Consider 6 point defects in crystals that contain oxygen. For each of them, distance to the site's neighbours, maximum gap near the Fermi level, maximum atomic spin moment and change in volume per atom were calculated with PBEsol, using VASP 6.6.1, and the results are collected in the table.

\begin{tabular}{lrrrrrr}
\hline
crystal & crystal structure & defect & mean distance to neighbours (Å) & max. gap near the Fermi level (eV) & max. spin moment of an atom (μB) & change in volume (\%) \\
\hline
Li2Si2O5 & Ccc2 & 12.5\% Cd & 2.37 & 3.40 & 0.25 & 3.56 \\
LiAlO2 & R-3m & Ge-doped, +1\% biaxial strain in the (0001) plane, cell of 52 atoms & 2.06 & 3.70 & 0.34 & 0.59 \\
Si3GeO8 & P-4 & Ga-doped, cell of 24 atoms & 1.83 & 4.24 & 0.37 & 2.32 \\
RbTaO3 & C2/m & 8.33\% N & 2.02 & 2.34 & 0.47 & 0.97 \\
YNbSi2O8 & I-4 & P-doped, cell of 24 atoms & 1.77 & 1.35 & 0.56 & 10.84 \\
Zr3HfO8 & Pmm2 & V-doped, cell of 24 atoms & 1.85 & 2.14 & 0.93 & -0.63 \\
\hline
\end{tabular}

As a rule, though not without exceptions, a larger maximum atomic spin moment goes with a smaller distance to the site's neighbours in this table. Compare RbTaO3 with 8.33% N with Ga-doped Si3GeO8. With 0.47 μB against 0.37 μB, RbTaO3 with 8.33% N has the larger maximum atomic spin moment, and still its distance to the site's neighbours is larger: 2.02 Å against 1.83 Å. At the top of the range stands Li2Si2O5 with 12.5% Cd, with a distance to the site's neighbours of 2.37 Å. At the bottom stands P-doped YNbSi2O8, with 1.77 Å.